The table lists transverse speed of sound and volume per atom for 12 crystals of four elements, calculated with PET-OMat-S in UPET. The column of mean atomic mass needs no calculation, since the formula fixes it.

| crystal | structure | transverse speed of sound (km/s) | volume per atom (Å³) | mean atomic mass (u) |
|---|---|---|---|---|
| K2NaAlAs2 | Ibam | 2.3 | 28.00 | 46.3 |
| NbSnPbC | P3m1 | 1.8 | 21.71 | 107.7 |
| Ga2Cu2Se3S | C2 | 2.4 | 21.68 | 66.9 |
| LaYRh2As2 | Imm2 | 1.7 | 21.30 | 97.2 |
| CaMgCo4S8 | F-43m | 2.8 | 17.66 | 39.8 |
| Cs2NaCoF6 | Fm-3m | 1.9 | 16.88 | 46.2 |
| Ba2MnWO6 | Fm-3m | 3.0 | 14.49 | 60.9 |
| Sr2FeOsO6 | Fm-3m | 3.4 | 12.53 | 51.7 |
| TiTaCo12W2 | Amm2 | 3.3 | 11.65 | 81.5 |
| ZrHf2VN4 | Cmmm | 3.6 | 11.17 | 69.4 |
| TiTaWC3 | C2/m | 3.9 | 10.63 | 74.8 |
| HfWMo2N4 | P2/m | 4.0 | 10.53 | 76.3 |

- Crystals whose transverse speed of sound is higher tend to have a smaller volume per atom.
- One case against the tendency is K2NaAlAs2 versus LaYRh2As2: transverse speed of sound 2.3 km/s against 1.7 km/s, but volume per atom 28.00 Å³ against 21.30 Å³, so the volume per atom of K2NaAlAs2 is larger.
- HfWMo2N4 shows the highest transverse speed of sound here (4.0 km/s), while LaYRh2As2 shows the lowest (1.7 km/s).

Whether every one of these crystals can be made is not shown by such calculations. Some exist only on paper.